I used Quantum ESPRESSO with PBEsol to calculate the distance to the site's neighbours, change in volume per atom and substitution energy of 10 point defects in crystals that contain gallium, and the table lists the results.

<table>
<tr><th>crystal</th><th>crystal structure</th><th>defect</th><th>mean distance to neighbours (Å)</th><th>change in volume (%)</th><th>substitution energy (eV)</th></tr>
<tr><td>GaIn2SbAs2</td><td>P3m1</td><td>Hg-doped, cell of 24 atoms</td><td>2.647</td><td>0.861</td><td>0.7</td></tr>
<tr><td>AlGaMo6</td><td>Pm-3</td><td>Zn-doped, cell of 32 atoms</td><td>2.741</td><td>−0.101</td><td>0.8</td></tr>
<tr><td>Cr4AlGaC2</td><td>P-6m2</td><td>Cd-doped, cell of 32 atoms</td><td>2.776</td><td>1.461</td><td>1.1</td></tr>
<tr><td>GaInAsP</td><td>R3m</td><td>Si-doped, cell of 32 atoms</td><td>2.394</td><td>−0.417</td><td>1.2</td></tr>
<tr><td>GaP</td><td>zinc blende</td><td>Si-doped, cell of 32 atoms</td><td>2.362</td><td>0.338</td><td>1.7</td></tr>
<tr><td>Ga2InN3</td><td>P6_3mc</td><td>Pb-doped, cell of 36 atoms</td><td>2.200</td><td>1.254</td><td>2.3</td></tr>
<tr><td>GaIn2N3</td><td>P3m1</td><td>Cd-doped, cell of 36 atoms</td><td>2.267</td><td>1.325</td><td>2.6</td></tr>
<tr><td>GaN</td><td>wurtzite</td><td>Cd-doped, cell of 36 atoms</td><td>2.170</td><td>1.966</td><td>3.8</td></tr>
<tr><td>GaAl3N4</td><td>Pm</td><td>Zn-doped, cell of 32 atoms</td><td>1.998</td><td>0.826</td><td>4.4</td></tr>
<tr><td>YSc4GaN6</td><td>P2/m</td><td>Si-doped, cell of 24 atoms</td><td>2.623</td><td>8.495</td><td>4.8</td></tr>
</table>

The substitution energy ranges from 0.7 eV for Hg-doped GaIn2SbAs2 to 4.8 eV for Si-doped YSc4GaN6. Crystals with a higher substitution energy mostly have a smaller distance to the site's neighbours. Si-doped YSc4GaN6 does not fit this tendency: its substitution energy is higher than that of Pb-doped Ga2InN3 (4.8 eV against 2.3 eV), yet its distance to the site's neighbours is larger (2.623 Å against 2.200 Å). Crystals that contain nitrogen, of which there are 5, average 3.6 eV in substitution energy, while the others average 1.1 eV. All defects considered here are neutral. Their energies are given for atoms exchanged with the pure elements.